## Results for crystals that contain copper: longitudinal speed of sound and elastic constant C11

Using MACE 0.3.16 and MACE-MPA-0, we obtained the longitudinal speed of sound and elastic constant C11 of 14 crystals that contain copper, listed in the table that follows.

```
crystal      structure  longitudinal speed of sound (km/s)  C11 (GPa)
CdCu2Sn          P-6m2                                 3.4      81.34
Cu3AuO2           R-3m                                 3.4      97.02
YCu          CsCl type                                 4.4     108.26
LaYCu2Te2O2       P4mm                                 4.0     139.35
Ti2CuAg           P4mm                                 4.8     159.43
CoCuSbAs          P3m1                                 4.3     163.08
Al2CoCu            R3m                                 5.8     181.96
NiCu2Ag           P4mm                                 4.5     194.16
CuScO2            R-3m                                 6.6     205.40
TaCu5             R-3c                                 4.5     246.01
Cu5Mo             R-3c                                 5.0     248.65
AlCuO2        P6_3/mmc                                 7.4     277.88
Co2Cu            P-6m2                                 5.4     290.56
TaCuO3            R-3c                                 5.9     328.32
```

On the whole, the longitudinal speed of sound rises with the elastic constant C11. One exception is given by TaCu5 and Al2CoCu: the elastic constant C11 is higher for TaCu5 (246.01 GPa) than for Al2CoCu (181.96 GPa), while the longitudinal speed of sound is lower for TaCu5 (4.5 km/s) than for Al2CoCu (5.8 km/s). A second exception is Co2Cu, which has a higher elastic constant C11 than CuScO2 (290.56 GPa against 205.40 GPa), yet its longitudinal speed of sound is lower than that of CuScO2 (5.4 km/s against 6.6 km/s).